Crystals that contain magnesium, with calculated minimum direct gaps

For 10 crystals that contain magnesium, the minimum direct gaps were calculated with PBEsol+SOC, using GPAW 26.7.0. The results are given in the following table. Structural relaxation had been carried out earlier with PBEsol, not with the method of these calculations. The mean atomic mass in the table is not a result of the calculations. It follows directly from the chemical formula.

| crystal | structure | minimum direct gap (eV) | mean atomic mass (u) |
|---|---|---|---|
| MgTe2 | Pa-3 | 0.9 | 93.17 |
| CsKMgTe2 | P-4m2 | 1.4 | 90.30 |
| MgTe | P6_422 | 1.6 | 75.95 |
| CsKMgSe2 | P-4m2 | 1.7 | 70.85 |
| MgSe2 | Pa-3 | 1.7 | 60.75 |
| MgZnSeS | P3m1 | 1.7 | 50.18 |
| Mg2ZnCdS4 | Cm | 2.1 | 44.33 |
| MgTe | wurtzite | 2.1 | 75.95 |
| CaMg2CdS4 | Cm | 2.5 | 41.17 |
| MgF2 | fluorite | 6.9 | 20.77 |

The minimum direct gap ranges from 0.9 eV for MgTe2 to 6.9 eV for MgF2. In general, the minimum direct gap is smaller where the mean atomic mass is higher. MgTe (wurtzite) and MgSe2 do not follow the tendency. The mean atomic mass is 75.95 u for MgTe (wurtzite) and 60.75 u for MgSe2, so higher for MgTe (wurtzite), while the minimum direct gap of MgTe (wurtzite) (2.1 eV) is larger than that of MgSe2 (1.7 eV).